### Calculated surface energy and mean nearest-neighbour distance of films with (001) faces

The surface energy and mean nearest-neighbour distance of 15 films with (001) faces were calculated with rigid-ion Morse. The program was LAMMPS. The results are in the table.

| crystal | crystal structure | film | surface energy (J/m²) | mean nearest-neighbour distance (Å) |
|---|---|---|---|---|
| LiFeO2(001) | I4_1/amd | 4.1 Å | 2.180 | 2.003 |
| ZnSn2O5(001) | Cmcm | 5.2 Å | 2.024 | 1.936 |
| MgO(001) | rock salt | 8.3 Å | 1.109 | 2.115 |
| Ba2SnO4(001) | I4/mmm | 13.2 Å | 0.619 | 2.269 |
| NiO(001) | rock salt | 10.2 Å | 1.110 | 2.089 |
| Mg4ZnO5(001) | Immm | 22.1 Å | 2.036 | 2.087 |
| ZrSiO4(001) | I4_1/a | 13.3 Å | 1.734 | 1.719 |
| SnO2(001) | P4_2/mnm | 8.0 Å | 2.572 | 1.967 |
| GeSnO4(001) | P2/c | 7.6 Å | 1.991 | 1.858 |
| Al2O3(001) | C2/m | 10.9 Å | 2.448 | 1.715 |
| CaTiO3(001) | Pnma | 8.0 Å | 1.657 | 1.979 |
| LiAlO2(001) | P4_12_12 | 9.4 Å | 1.997 | 1.746 |
| CaO(001) | rock salt | 14.3 Å | 0.814 | 2.387 |
| GeO2(001) | P4_2/mnm | 8.7 Å | 2.469 | 1.782 |
| ZrO2(001) | Pnma | 12.9 Å | 1.593 | 2.108 |

The surface energy ranges from 0.619 J/m² for Ba2SnO4(001) to 2.572 J/m² for SnO2(001). As a rule, the mean nearest-neighbour distance is smaller in the crystals whose surface energy is higher. The rule is not strict. The trend fails for LiFeO2(001) and ZrSiO4(001). Their surface energy values are 2.180 J/m² and 1.734 J/m². Their mean nearest-neighbour distance values are 2.003 Å and 1.719 Å. The mean nearest-neighbour distance of LiFeO2(001) is larger, although its surface energy is higher.